The effective hole mass, shear modulus and static permittivity given below were computed for 10 crystals of space group Cm that contain selenium at the PBEsol level, with VASP 6.6.1 used for all runs.

```
crystal,hole mass (mₑ),shear modulus (GPa),static relative permittivity
Mg3Zn3Te2Se4,0.331,18,9.3
Zn5SeS4,0.351,33,9.3
MgCdSeS,0.425,16,8.4
Mg3ZnSe4,0.434,17,8.0
CaMg2ZnCd2Se6,0.457,11,8.9
CuAg2Se3C3N3,0.508,9,6.1
Mg2TeSe,0.539,12,7.8
CuAg2Se2C3SN3,0.577,9,6.2
CuAg2SeC3S2N3,0.627,9,5.9
Na2In2SeS3,0.751,29,15.5
```

A higher shear modulus mostly goes together with a higher static permittivity in this table. A counterexample is given by Mg3ZnSe4 and CaMg2ZnCd2Se6. Although Mg3ZnSe4 has the higher shear modulus (17 GPa against 11 GPa), a lower static permittivity is obtained for it (8.0 against 8.9). The highest static permittivity in the table is found for Na2In2SeS3 (15.5), and the lowest static permittivity for CuAg2SeC3S2N3 (5.9).